## Results for point defects in crystals that contain bromine: change in volume per atom and substitution energy

The following table gives calculated values of the change in volume per atom and substitution energy for 6 point defects in crystals that contain bromine. All calculations were carried out with SevenNet-0+D3(BJ) in SevenNet.

```
crystal,crystal structure,defect,change in volume (%),substitution energy (eV)
RbBr,Immm,"Ca-doped, +3% biaxial strain in the (110) plane, cell of 32 atoms",-0.88,-0.9
AuBr,P4_2/ncm,"S-doped, +1.2% biaxial strain in the (001) plane, cell of 32 atoms",-0.55,0.9
BaBr2,Pnma,"Se-doped, cell of 24 atoms",-0.40,2.3
Ta2PdBr3N3,Cm,"Te-doped, cell of 27 atoms",0.13,1.2
BiSBr,Pnma,"Pb-doped, cell of 24 atoms",0.58,0.0
Bi2BrClO2,Imma,"Pb-doped, cell of 24 atoms",1.64,0.8
```

Across these crystals, the substitution energy did not follow the change in volume per atom in any recognisable way. The largest change in volume per atom in the table was that of Pb-doped Bi2BrClO2, 1.64 %, and the smallest was that of Ca-doped RbBr, −0.88 %. The defects were neutral, and their energies referred to atoms exchanged with the pure elements.